Formation energy and volume per atom for a set of crystals that contain zirconium

Below are 11 crystals that contain zirconium with their formation energy and volume per atom. The values come from PBE calculations run in the unnamed plane-wave code. The mean atomic mass is not a calculated result. It follows from the chemical formula.

```
crystal                formation energy (eV/atom)  volume per atom (Å³)  mean atomic mass (u)
ZrNb2 (Fmmm)                               0.0734                 19.61                  92.3
LiZrTa (P6_3/mmc)                          0.3425                 18.16                  93.0
Zr3V2Ru3Si (P-6)                          −0.4003                 16.61                  78.5
Zr2WMoSi4Ge4 (Pmc2_1)                     −0.2428                 15.93                  72.1
K2La2Zr3SnO12 (I4mm)                      −2.9126                 14.21                  47.0
ZrTiPb2O6 (R3m)                           −2.3744                 13.87                  64.9
ZrHfGe2O8 (C222)                          −2.4214                 12.75                  45.2
Zr2NbSiO8 (Cmmm)                          −2.8553                 11.49                  36.0
Zr11VO24 (Pmm2)                           −3.2776                 11.45                  40.0
ZrWN2 (P3m1)                              −0.7225                 11.20                  75.8
ZrHfTi2O8 (Amm2)                          −3.1014                 10.82                  41.1
```

As a rule here, the volume per atom is larger in crystals whose formation energy is higher. Not every crystal fits. ZrWN2 has the higher formation energy (−0.7225 eV/atom, against −2.9126 eV/atom for K2La2Zr3SnO12) but the smaller volume per atom (11.20 Å³, against 14.21 Å³). PBE typically overestimates volumes slightly. As a result, the densities are slightly lower than measured. These are calculated crystals, and the calculations do not show that all of them can be made. Some have never existed outside of paper.